### Calculated density and minimum optical phonon frequency for crystals that contain silicon

The table below lists the density and minimum optical phonon frequency of 11 crystals that contain silicon, all calculated with SevenNet-0 in SevenNet 0.13.0.

```
crystal          density (g/cm³)  min. optical phonon at Γ (cm⁻¹)
Si3CO8 (P3m1)               2.01                          -196.88
SiTeO4 (Cmmm)               5.46                           -96.48
SiSn3O8 (Cmmm)              6.24                           116.80
SiO2 (P4_12_12)             2.16                            31.02
SnSiO4 (P321)               2.93                           -64.35
TaSi4C5 (R3m)               5.26                            79.70
HfSiGe2O8 (P3)              3.30                           -77.97
TiNbSi4 (Amm2)              4.72                            91.83
Fe4Si3Sn (R3)               7.05                           114.63
SnSiO4 (C222_1)             3.28                            48.61
ZrTaSi4 (Amm2)              6.65                            89.90
```

The highest minimum optical phonon frequency here belongs to SiSn3O8, at 116.80 cm⁻¹. The lowest minimum optical phonon frequency belongs to Si3CO8, at -196.88 cm⁻¹. There is a general tendency for the density to be higher where the minimum optical phonon frequency is higher, with some exceptions. One exception is SnSiO4 (C222_1) compared with SiTeO4: the minimum optical phonon frequency of SnSiO4 (C222_1) is higher (48.61 cm⁻¹ against -96.48 cm⁻¹), but its density is lower, at 3.28 g/cm³ against 5.46 g/cm³. Taking the 7 crystals that contain oxygen as one group, their mean minimum optical phonon frequency is -34.18 cm⁻¹, while the other crystals average 94.02 cm⁻¹. If you see negative values among the phonon frequencies below, read them as imaginary frequencies. They tell you the structure isn't stable as it stands.